Listed here are 13 crystals that contain strontium with their mean nearest-neighbour distance, band gap and density, as calculated with PBEsol+U in VASP 6.6.1.

```
crystal	mean nearest-neighbour distance (Å)	band gap (eV)	density (g/cm³)
SrCa (P4/mmm)	4.0141	0.000	2.30
SrEu (Cmmm)	3.9582	0.000	4.17
SrY (Cmmm)	3.6328	0.000	3.85
SrEuMg4Sb4 (P2/m)	2.9521	0.573	4.65
SrCaMg4Sb4 (P2/m)	2.9325	0.715	4.11
SrYbMg4Sb4 (P2/m)	2.9254	0.612	4.91
SrZr3O6 (P4/mmm)	2.2005	0.000	5.53
SrHf3O6 (P4/mmm)	2.1811	0.000	8.94
SrHfO3 (I4/mcm)	2.1702	4.074	7.76
SrSnO3 (I4/mcm)	2.1635	1.817	6.36
Sr2ZrTiO6 (P4/mmm)	2.1505	2.593	5.22
BaSrTi2O6 (P4/mmm)	2.1408	2.233	5.51
SrTi3O6 (P4/mmm)	2.0947	0.858	4.62
```

The mean nearest-neighbour distance ranges from 2.0947 Å for SrTi3O6 to 4.0141 Å for SrCa. A larger mean nearest-neighbour distance mostly goes with a smaller band gap in this table.

Compare SrHfO3 and SrTi3O6. Although the mean nearest-neighbour distance of SrHfO3 (2.1702 Å) is larger than that of SrTi3O6 (2.0947 Å), the band gap of SrHfO3 (4.074 eV) is larger than that of SrTi3O6 (0.858 eV). The mean nearest-neighbour distance changes direction along the series SrTi3O6 2.0947 Å, SrZr3O6 2.2005 Å, SrHf3O6 2.1811 Å, in which only one element moves down its group. The mean nearest-neighbour distance hardly differs between SrHf3O6 (2.1811 Å) and SrSnO3 (2.1635 Å), yet the band gap does: 0.000 eV against 1.817 eV.